Table of formation energy, density and volume per atom for crystals of space group P3m1 that contain phosphorus

The table lists the formation energy, density and volume per atom of 14 crystals of space group P3m1 that contain phosphorus, calculated with PBEsol in VASP 6.6.1.

\begin{tabular}{lrrr}
\hline
crystal & formation energy (eV/atom) & density (g/cm³) & volume per atom (Å³) \\
\hline
SiPbP2 & 0.058 & 4.73 & 26.106 \\
In2B2PN3 & -0.034 & 5.55 & 12.125 \\
Al3Sb3AsP5 & -0.053 & 3.72 & 25.135 \\
AlIn3Sb3P & -0.071 & 5.17 & 30.849 \\
Al2BiP & -0.113 & 4.76 & 25.653 \\
Ga2In2SbAsP2 & -0.147 & 5.12 & 25.435 \\
AlGaB2P4 & -0.173 & 3.21 & 15.673 \\
Ga5SbP6 & -0.215 & 4.23 & 21.448 \\
Al3SbPN & -0.284 & 3.63 & 18.903 \\
SrMgCuP2 & -0.651 & 3.86 & 20.417 \\
Ta2NbWP4 & -0.908 & 10.43 & 15.174 \\
SrMg2AsP & -0.965 & 3.40 & 23.673 \\
BaSrPt2AsP & -1.011 & 8.49 & 23.500 \\
Ca2PCl & -1.663 & 2.20 & 27.715 \\
\hline
\end{tabular}

Ta2NbWP4 has the highest density in the table (10.43 g/cm³), and Ca2PCl has the lowest (2.20 g/cm³). Knowing the formation energy of a crystal in this table says little about its density.